This section looks at 6 point defects in crystals that contain lutetium. For each of them, the outward shift of the neighbours, defect formation energy and maximum shift of a host atom were calculated with PET-OMat-S+D3(BJ), using UPET.

```
crystal     crystal structure                               defect  mean outward shift of neighbours (Å)  defect formation energy (eV)  max. shift of a host atom (Å)
SrLuCuS3                 Cmcm         Cu vacancy, cell of 35 atoms                                   0.0                           0.4                            0.1
LuHS                   P4/nmm          H vacancy, cell of 23 atoms                                   0.0                           1.4                            0.1
LuScAlInO6                 R3  In-on-Al antisite, cell of 40 atoms                                   0.2                           3.9                            0.2
KLuF4                    R-3m         Lu vacancy, cell of 23 atoms                                  −0.1                          17.4                            1.7
LuTaO4                   P2/c         Lu vacancy, cell of 23 atoms                                   0.3                          14.2                            0.8
RbLuSO                    R3m         Lu vacancy, cell of 27 atoms                                   0.6                           8.4                            0.6
```

For this set of crystals, the outward shift of the neighbours does not follow the maximum shift of a host atom in any obvious way. Taking only the 3 crystals that contain oxygen, the mean outward shift of the neighbours comes out as 0.4 Å, compared with 0.0 Å for the remaining ones. Here the defects carry no charge, and the energies assume that atoms are exchanged with the pure elements.